This table collects calculated distance to the site's neighbours and change in volume per atom for 9 yttrium-doped crystals that contain oxygen. All values come from PBEsol calculations carried out in VASP.

| crystal | crystal structure | defect | mean distance to neighbours (Å) | change in volume (%) |
|---|---|---|---|---|
| KLaO2 | R-3m | Y-doped, cell of 28 atoms | 2.32 | -1.9 |
| La2O3 | Ia-3 | Y-doped, cell of 40 atoms | 2.31 | -1.2 |
| Ba3Hf2SnO9 | P4/mmm | Y-doped, cell of 30 atoms | 2.82 | 0.7 |
| Sc2O3 | R-3c | Y-doped, cell of 40 atoms | 2.24 | 1.3 |
| TiO2 | I4_1/amd | Y-doped, cell of 54 atoms | 2.16 | 2.4 |
| ZrTiO4 | P2/c | Y-doped, cell of 24 atoms | 2.32 | 2.5 |
| Ga2O3 | R-3c | Y-doped, cell of 40 atoms | 2.21 | 2.8 |
| MgZnO2 | R3m | Y-doped, cell of 32 atoms | 2.12 | 3.7 |
| SrTiO3 | I4/mcm | Y-doped, cell of 40 atoms | 2.15 | 3.9 |

The distance to the site's neighbours ranges from 2.12 Å for Y-doped MgZnO2 to 2.82 Å for Y-doped Ba3Hf2SnO9. A larger change in volume per atom generally goes with a smaller distance to the site's neighbours in this table, with some exceptions. One exception is Y-doped ZrTiO4: its change in volume per atom of 2.5 % is larger than the 1.3 % of Y-doped Sc2O3, but its distance to the site's neighbours, 2.32 Å, is larger than that of Y-doped Sc2O3, 2.24 Å.